# Distance to the site's neighbours and change in volume per atom of phosphorus-doped crystals

The table lists the distance to the site's neighbours and change in volume per atom of 11 phosphorus-doped crystals. All values were calculated with SevenNet-0 in SevenNet.

```
crystal	crystal structure	defect	mean distance to neighbours (Å)	change in volume (%)
ReB2	P6_3/mmc	P-doped, cell of 24 atoms	1.92	2.0
GeSn	wurtzite	P-doped, cell of 48 atoms	2.64	-0.3
BaSi2	Pnma	P-doped, cell of 24 atoms	2.39	-0.2
Si6GeC	P3m1	P-doped, cell of 32 atoms	2.31	-1.1
Rb2Te	antifluorite	P-doped, cell of 24 atoms	3.60	-1.8
LiO	P6_3/mmc	P-doped, cell of 32 atoms	1.68	5.4
Si5Ge3	R3m	P-doped, cell of 32 atoms	2.37	-0.3
KS	P-62m	P-doped, cell of 36 atoms	2.01	1.1
AlHO2	Pa-3	P-doped, cell of 32 atoms	1.44	12.3
Si5SnC6	P3m1	P-doped, cell of 48 atoms	2.30	1.6
Mg2ZnCdTe4	Cm	P-doped, cell of 32 atoms	2.49	-1.8
```

In most pairs of crystals, the one with the larger change in volume per atom has the smaller distance to the site's neighbours. Not every crystal fits. P-doped BaSi2 has the larger change in volume per atom (-0.2 %, against -1.1 % for P-doped Si6GeC) but the larger distance to the site's neighbours (2.39 Å, against 2.31 Å).